In this experiment 11 films that contain tellurium were calculated with r2SCAN in VASP, and their mean nearest-neighbour distance, surface energy and density of states near the Fermi level are set out below.

```
crystal            crystal structure    film  mean nearest-neighbour distance (Å)  surface energy (J/m²)  DOS within 0.2 eV of the Fermi level (states/eV per atom)
WSnTe4(110)                     Imma   5.6 Å                               2.6832                   0.15                                                       0.46
GaInTe2(11-20)                  R-3m   8.5 Å                               2.8002                   0.18                                                       0.35
Ta4InTe4Se4(001)               F-43m  11.0 Å                               2.6093                   0.20                                                       0.39
Al2GaInTe3Se(010)               Immm  11.7 Å                               2.8001                   0.23                                                       0.39
GaIn2Te3(100)                   C2/m  19.2 Å                               2.9502                   0.23                                                       0.38
ReTe2(001)                      Pa-3   6.5 Å                               2.6943                   0.35                                                       0.55
PtTe(10-10)                NiAs type  11.0 Å                               2.7748                   0.39                                                       0.51
Zr5Te4(110)                     I4/m  15.2 Å                               2.9268                   0.50                                                       0.56
RhTe2(001)                      Pa-3   6.4 Å                               2.6313                   0.52                                                       0.89
NiTeSe(11-20)                   P3m1   7.5 Å                               2.3729                   0.64                                                       0.57
PdTeSe(11-20)                   P3m1   7.8 Å                               2.5780                   0.68                                                       0.47
```

No crystal in the table exceeds RhTe2(001) in density of states near the Fermi level (0.89 states/eV per atom), and none falls below GaInTe2(11-20) (0.35 states/eV per atom). Sorting the table by surface energy shows the density of states near the Fermi level increasing for the most part.

An exception is GaIn2Te3(100): its surface energy is higher than that of WSnTe4(110) (0.23 J/m² against 0.15 J/m²), yet its density of states near the Fermi level is lower (0.38 states/eV per atom against 0.46 states/eV per atom). Dividing the table by whether the crystals contain indium gives a mean density of states near the Fermi level of 0.38 states/eV per atom for the 4 that do and 0.57 states/eV per atom for those that do not.